**Results for point defects in crystals that contain oxygen: distance to the site's neighbours and change in volume per atom**

The table lists distance to the site's neighbours and change in volume per atom for 10 point defects in crystals that contain oxygen, all calculated with SevenNet-l3i5 in SevenNet 0.13.0.

| crystal | crystal structure | defect | mean distance to neighbours (Å) | change in volume (%) |
|---|---|---|---|---|
| HfTiPb2O6 | R3m | 12.5% Ag | 2.6047 | -2.28 |
| TiO2 | P3_121 | P-doped, cell of 27 atoms | 2.3640 | 0.41 |
| SiO2 | C2/c | 4.17% Br | 2.3445 | 7.76 |
| IrO2 | P4_2/mnm | Cl-doped, cell of 24 atoms | 2.1852 | 2.75 |
| BaSrZr2O6 | I-42m | 8.33% N | 2.1472 | 0.97 |
| LaSc2BiO6 | R3 | 12.5% Zr | 2.1319 | 0.56 |
| TiNiO3 | R-3 | N-doped, cell of 40 atoms | 2.0139 | 0.10 |
| Zr3Ti2Pb5O15 | Cm | Ga-doped, cell of 25 atoms | 2.0043 | -0.93 |
| VFeO4 | Cmcm | Mo-doped, cell of 36 atoms | 1.7991 | 1.58 |
| LiMgVO4 | Cmcm | N-doped, cell of 28 atoms | 1.6805 | 1.00 |

Of the crystals listed, SiO2 with 4.17% Br had the largest change in volume per atom, 7.76 %, and HfTiPb2O6 with 12.5% Ag the smallest change in volume per atom, -2.28 %. In this set, change in volume per atom and distance to the site's neighbours appeared unrelated.